# Computed volume per atom and formation energy in crystals that contain tin

Here are the volume per atom and formation energy I got for 14 crystals that contain tin. All values were calculated in the unnamed plane-wave code with LDA.

```
crystal          structure  volume per atom (Å³)  formation energy (eV/atom)
Ti2Sn2Pb3C3            R3m                19.754                       1.028
SiSn2C                 R3m                20.546                       0.575
Si7Ge3SnC5              Cm                14.013                       0.380
Si2Ge2SnPb3           Fmm2                28.680                       0.278
Hf2Si3Sn2C3            R3m                15.712                       0.248
Zn2Sn         antifluorite                20.227                       0.170
SiGe9Sn2                Cm                23.724                       0.034
Sn2Te                 Cmcm                34.184                      -0.019
Ge3SnSe4             Pm-3m                22.298                      -0.252
CdSnTe2               R-3m                28.028                      -0.269
MgSn5Se6              Cmm2                25.537                      -0.401
PtSnSe2S2             P2/m                20.835                      -0.478
TaMo2SnSe8           P-6m2                20.833                      -0.529
TaMo2SnSe3S5          P3m1                19.235                      -0.713
```

The formation energy ranged from -0.713 eV/atom for TaMo2SnSe3S5 up to 1.028 eV/atom for Ti2Sn2Pb3C3. Plotting the volume per atom against the formation energy for these crystals gave no clear pattern. I split the table into the 4 crystals that contain carbon and the remainder. The mean formation energy was 0.558 eV/atom for the first group and -0.218 eV/atom for the second.